The table below lists the density, volume per atom and band gap of 12 crystals that contain potassium, all calculated with PBEsol in GPAW.

```
crystal             density (g/cm³)  volume per atom (Å³)  band gap (eV)
KTi2BiO6 (P4/mmm)              6.20                11.783          1.879
KCrBi2O7 (C2)                  5.35                17.521          0.000
K2TaNbO6 (R3m)                 5.84                12.729          2.083
K2O (antifluorite)             2.46                21.169          1.884
K2AgSbCl6 (Fm-3m)              3.02                28.652          1.047
KLaHf2O6 (I-42m)               7.75                13.522          4.046
K2TaBr6 (Fm-3m)                4.46                30.549          0.000
K2Y2SO3 (Pm)                   3.82                18.258          2.687
KHf2BiO6 (Pmm2)                8.27                14.077          3.361
KSnO3 (P4mm)                   4.16                16.445          0.000
KSnAs (P6_3/mmc)               3.96                32.534          0.000
KLi6Sc (R-3m)                  0.95                27.456          0.000
```

As a rough rule, crystals with a higher density here tend to have a smaller volume per atom, though not in every case. K2TaBr6 and K2O go against the trend. The density is higher for K2TaBr6 (4.46 g/cm³ versus 2.46 g/cm³), but the volume per atom of K2TaBr6 (30.549 Å³) is larger than that of K2O (21.169 Å³). Compared with K2O, the crystal K2TaBr6 has more volume per atom but also heavier atoms, 82 u against 31 u on average. Since density is mean atomic mass over volume per atom, the heavier atoms make K2TaBr6 the denser one. The density ranges from 0.95 g/cm³ for KLi6Sc up to 8.27 g/cm³ for KHf2BiO6. The 3 crystals that contain bismuth have a mean density of 6.61 g/cm³, and the rest have a mean of 4.05 g/cm³.